This table holds 8 crystals that contain rubidium. Each row gives the volume per atom, formation energy and effective hole mass, calculated with LDA in GPAW 26.7.0.

```
crystal                    volume per atom (Å³)  formation energy (eV/atom)  hole mass (mₑ)
RbScSe2 (R-3m)                            25.58                       −1.66             0.3
RbNa5S6 (Amm2)                            22.62                       −0.91             1.2
RbPbI3 (cubic perovskite)                 45.92                       −1.21             0.1
RbNaPb2Cl6 (P4/mmm)                       33.16                       −1.44             0.1
RbGaF4 (I-4m2)                            15.93                       −2.78             3.9
RbKPb2Cl6 (P4/mmm)                        33.19                       −1.55             0.1
CsRbMgSe2 (P-4m2)                         32.95                       −0.87             2.1
RbKH4N2 (Pm)                              12.62                       −0.52             1.4
```

Group the crystals. Those that contain lead (3 of them) average 0.1 mₑ in effective hole mass. The remaining ones average 1.8 mₑ. As a rule, a larger effective hole mass comes with a smaller volume per atom. The rule is a tendency, not a law. An exception is CsRbMgSe2 against RbNa5S6: CsRbMgSe2 has the larger effective hole mass of the two (2.1 mₑ against 1.2 mₑ), yet its volume per atom of 32.95 Å³ is larger than that of RbNa5S6 (22.62 Å³).